# Computed effective hole mass and minimum direct gap of crystals that contain oxygen

Scope: 16 crystals that contain oxygen. Quantities: effective hole mass and minimum direct gap. All were calculated with r2SCAN in the unnamed plane-wave code.

```
crystal	hole mass (mₑ)	minimum direct gap (eV)
Sc2TaBiO8 (I-4)	2.0	2.1
ZrTiO4 (P4/mmm)	0.6	1.8
YBiSeO2 (Cmcm)	0.6	2.4
Ba2NbBiO6 (Amm2)	0.3	1.1
HfSnO4 (P-3m1)	1.7	3.0
ScAlO3 (P4/mbm)	0.7	2.7
HfSiO4 (Cmmm)	1.7	2.4
NaAu7O4 (C2/m)	0.4	0.9
YTaO4 (P-4m2)	1.4	3.3
Be3CdO4 (I-42m)	2.3	3.8
Ca4BiPO (I4mm)	0.3	1.6
Ti3Pb2O8 (C2/m)	0.7	2.2
HfGeO4 (P-42_1m)	2.0	3.3
Al4Bi2O9 (Pbam)	1.9	3.3
BaTi2SnO7 (Imma)	0.7	1.7
AlBiO3 (R32)	0.9	1.5
```

In most cases, a larger effective hole mass goes with a larger minimum direct gap. Sc2TaBiO8 and YTaO4 do not fit. With 2.0 mₑ against 1.4 mₑ, Sc2TaBiO8 has the larger effective hole mass. Its minimum direct gap, 2.1 eV, is nonetheless smaller than that of YTaO4, 3.3 eV. Mean effective hole mass: 1.8 mₑ for the 3 crystals that contain hafnium, 1.0 mₑ for the rest.